### Sheets that contain oxygen: ionisation energy, band gap and electron affinity

For 8 sheets that contain oxygen I computed the ionisation energy, band gap and electron affinity with r2SCAN in VASP, and the results are collected in the table below. Before these calculations, all structures had been relaxed with rev-vdW-DF2.

| crystal | form | ionisation energy (eV) | band gap (eV) | electron affinity (eV) |
|---|---|---|---|---|
| MoO3 | single layer | 8.9 | 1.96 | 6.888 |
| LiH2NO3 | single layer | 6.5 | 2.91 | 3.628 |
| SnO | 4 layers | 5.2 | 1.96 | 3.265 |
| Pb3SO6 | single layer | 6.2 | 3.15 | 3.075 |
| PbSeO3 | 2 layers | 6.1 | 3.67 | 2.432 |
| HfSnO3 | 2 layers | 5.3 | 2.91 | 2.365 |
| PbO | 3 layers | 4.4 | 2.04 | 2.325 |
| SnPbO2 | single layer | 4.9 | 2.97 | 1.935 |

Crystals with a higher ionisation energy tend to have a larger electron affinity as well, though the trend is not strict. The trend breaks for PbSeO3 relative to SnO, where a higher ionisation energy (6.1 eV rather than 5.2 eV) comes with an electron affinity that is smaller, namely 2.432 eV rather than 3.265 eV. The electron affinity spans from 1.935 eV for SnPbO2 up to 6.888 eV for MoO3.